**Computed electron affinity and ionisation energy of films with (100) faces that contain oxygen**

All values in the following table come from PBE0@PBE calculations in GPAW and give the electron affinity and ionisation energy of 9 films with (100) faces that contain oxygen. The geometries were taken from an earlier relaxation with PBE.

| crystal | crystal structure | film | electron affinity (eV) | ionisation energy (eV) |
|---|---|---|---|---|
| KLaPdO3(100) | C2/m | 6.5 Å | 1.77 | 4.6 |
| AlGaO3(100) | C2/m | 17.7 Å | 3.08 | 8.6 |
| AlGaWO6(100) | P-42_1m | 9.2 Å | 5.22 | 9.2 |
| MgZnO2(100) | Pmn2_1 | 6.6 Å | 2.99 | 7.6 |
| SiO2(100) | P4_2/mnm | 6.4 Å | 3.26 | 10.5 |
| GeSnO4(100) | P-42_1m | 4.7 Å | 5.04 | 9.7 |
| SiGeO4(100) | Cmmm | 6.1 Å | 4.45 | 10.0 |
| BaLaGaO4(100) | I4mm | 4.0 Å | 1.14 | 5.9 |
| BAsO4(100) | I-4 | 6.9 Å | 2.48 | 8.7 |

As a rule of thumb for this table, a larger electron affinity goes along with a higher ionisation energy, though not in every case. AlGaWO6(100) and SiO2(100) break the pattern: AlGaWO6(100) has the larger electron affinity of the two (5.22 eV versus 3.26 eV), and still its ionisation energy (9.2 eV) is lower than that of SiO2(100) (10.5 eV). Looking at the electron affinity, the values span from 1.14 eV for BaLaGaO4(100) to 5.22 eV for AlGaWO6(100).